# Density of states near the Fermi level, outward shift of the neighbours and maximum shift of a host atom calculated for point defects in crystals that contain nitrogen

The table below lists the density of states near the Fermi level, outward shift of the neighbours and maximum shift of a host atom of 13 point defects in crystals that contain nitrogen. All values were calculated with PBEsol in the unnamed plane-wave code.

```
crystal	crystal structure	defect	DOS within 0.4 eV of the Fermi level (states/eV per atom)	mean outward shift of neighbours (Å)	max. shift of a host atom (Å)
Nb4WCN4	P3m1	Nb vacancy (site 2 of 4), cell of 39 atoms	0.2	0.09	0.219
AlGa3P2N2	P3m1	P vacancy (next to 3 Al and 1 Ga), +2.4% biaxial strain in the (0001) plane, cell of 31 atoms	0.1	-0.06	0.219
Hf3Ti3C2N4	Cm	C vacancy (next to 2 Hf and 4 Ti), cell of 35 atoms	0.3	0.13	0.211
TaNb4N5	P-6m2	Nb vacancy (site 1 of 2), cell of 39 atoms	0.2	0.08	0.155
Zr4C3N	Pm-3m	Zr vacancy (next to 4 C and 2 N), cell of 31 atoms	0.2	0.11	0.128
WN	P6_3/mmc	W vacancy (site 2 of 2), cell of 31 atoms	0.3	-0.01	0.102
Zr5HfN6	C2/m	Zr vacancy (site 2 of 3), cell of 23 atoms	0.3	0.09	0.090
HfTi5N6	C2/m	Ti vacancy (site 2 of 3), cell of 23 atoms	0.3	0.07	0.084
Hf5TaCN5	P3m1	N vacancy (site 1 of 5), cell of 35 atoms	0.3	-0.03	0.076
ZrN	rock salt	N vacancy, cell of 53 atoms	0.3	0.06	0.060
ZrHfN2	P4/mmm	N vacancy (next to 4 Hf and 2 Zr), +1% biaxial strain in the (001) plane, cell of 31 atoms	0.3	0.02	0.054
ZrHf3Nb4N8	P-6m2	Hf-on-Nb antisite (site 2 of 2), cell of 32 atoms	0.4	0.03	0.025
Ti4C3N	Pm-3m	N-on-C antisite, cell of 32 atoms	0.3	0.00	0.011
```

Crystals with a higher density of states near the Fermi level tended to have a smaller maximum shift of a host atom. The C vacancy in Hf3Ti3C2N4 and the Zr vacancy in Zr4C3N went against this. With 0.3 states/eV per atom, the C vacancy in Hf3Ti3C2N4 had a higher density of states near the Fermi level than the Zr vacancy in Zr4C3N, which had 0.2 states/eV per atom. Even so, the maximum shift of a host atom of the C vacancy in Hf3Ti3C2N4, 0.211 Å, was larger than that of the Zr vacancy in Zr4C3N, 0.128 Å.